We calculated volume per atom and density for 21 crystals that contain palladium with PET-OMat-S. UPET 0.3.1 was used for all runs. The results are listed below.

| crystal | structure | volume per atom (Å³) | density (g/cm³) |
|---|---|---|---|
| Pd6TeSe5 | R32 | 19.3 | 8.3 |
| PdGe | NiAs type | 17.3 | 8.6 |
| ZrPd5 | F-43m | 16.6 | 10.4 |
| AgPdSi2 | Cmcm | 16.6 | 6.8 |
| Pd8PI | P-4 | 16.5 | 10.1 |
| HfTaPd2Si4 | Pm | 15.9 | 8.9 |
| NiPdIr2Ge4 | Pm | 15.6 | 11.2 |
| HfTiPd6 | P4/mmm | 15.6 | 11.5 |
| Pd2Ge | P-62m | 15.4 | 10.3 |
| Pd4Pt | R-3m | 15.3 | 13.4 |
| La4NiPdO8 | C2/m | 15.3 | 6.6 |
| NiPd2PtSi2Ge2 | Pm | 15.2 | 9.1 |
| Pd3Ir | C2/c | 15.0 | 14.2 |
| PdRh | R-3m | 14.6 | 11.9 |
| PdIrSi | Amm2 | 14.5 | 12.5 |
| Ni2Pd4Ge3 | Amm2 | 14.4 | 9.7 |
| Ti2NiPdSi2 | P2_1/m | 14.1 | 6.2 |
| Fe2PdRu | P4/mmm | 13.7 | 9.7 |
| Co3PdSi8 | Pmmm | 13.6 | 5.2 |
| NiPd | CsCl type | 13.2 | 10.4 |
| Fe2Co3Ni3Pd | P31m | 11.2 | 9.4 |

For Pd6TeSe5 the volume per atom is 19.3 Å³, the largest value here. For Fe2Co3Ni3Pd it is 11.2 Å³, the smallest value. No clear link between the volume per atom and the density is seen here. The density follows from two numbers: the mean atomic mass in u and the volume per atom in Å³. Divide the first by the second and multiply by 1.6605. The result is in g/cm³. Splitting the table, the 7 crystals that contain nickel average 14.1 Å³ in volume per atom. The others average 15.7 Å³.